# Distance to the site's neighbours and change in volume per atom of point defects in crystals that contain magnesium

Below are distance to the site's neighbours and change in volume per atom for 14 point defects in crystals that contain magnesium. These are calculated values, obtained with PET-OMAD-S in UPET.

<table>
<tr><th>crystal</th><th>crystal structure</th><th>defect</th><th>mean distance to neighbours (Å)</th><th>change in volume (%)</th></tr>
<tr><td>MgCu2O3</td><td>Pmmn</td><td>8.33% F</td><td>2.157</td><td>2.18</td></tr>
<tr><td>BaMgAgGe2</td><td>I-4m2</td><td>Sn-doped, cell of 25 atoms</td><td>2.811</td><td>1.78</td></tr>
<tr><td>MgSnAsP</td><td>I2_12_12_1</td><td>Ca-doped, cell of 40 atoms</td><td>2.778</td><td>1.41</td></tr>
<tr><td>BaMg2P2</td><td>P-3m1</td><td>25% Rb</td><td>3.298</td><td>0.61</td></tr>
<tr><td>MgZn4Te2Se3</td><td>Cm</td><td>16.7% As</td><td>2.399</td><td>-0.02</td></tr>
<tr><td>Mg3Sc</td><td>Cu3Au type</td><td>Li-doped, cell of 32 atoms</td><td>3.158</td><td>-0.22</td></tr>
<tr><td>Sr4LiMg</td><td>I422</td><td>In-doped, cell of 24 atoms</td><td>3.523</td><td>-0.48</td></tr>
<tr><td>MgAuSb</td><td>I-4m2</td><td>12.5% Sn, −2% biaxial strain in the (001) plane</td><td>2.740</td><td>-0.51</td></tr>
<tr><td>LaMg2</td><td>cubic Laves</td><td>Cd-doped, cell of 24 atoms</td><td>3.034</td><td>-0.88</td></tr>
<tr><td>Mg3Ag2Te4</td><td>P-43m</td><td>Se-doped, cell of 36 atoms</td><td>2.647</td><td>-1.39</td></tr>
<tr><td>BaMg2Bi2</td><td>P-3m1</td><td>As-doped, cell of 30 atoms</td><td>2.747</td><td>-1.81</td></tr>
<tr><td>Mg2Pb</td><td>antifluorite</td><td>25% Al</td><td>2.853</td><td>-2.19</td></tr>
<tr><td>CaMg3</td><td>Fm-3m</td><td>Au-doped, cell of 32 atoms</td><td>2.989</td><td>-2.56</td></tr>
<tr><td>MgBi2O6</td><td>P4_2/mnm</td><td>As-doped, cell of 36 atoms</td><td>1.910</td><td>-3.02</td></tr>
</table>

In this table the distance to the site's neighbours and the change in volume per atom show no clear relation. The largest distance to the site's neighbours is found for In-doped Sr4LiMg, with 3.523 Å. The smallest is found for As-doped MgBi2O6, with 1.910 Å.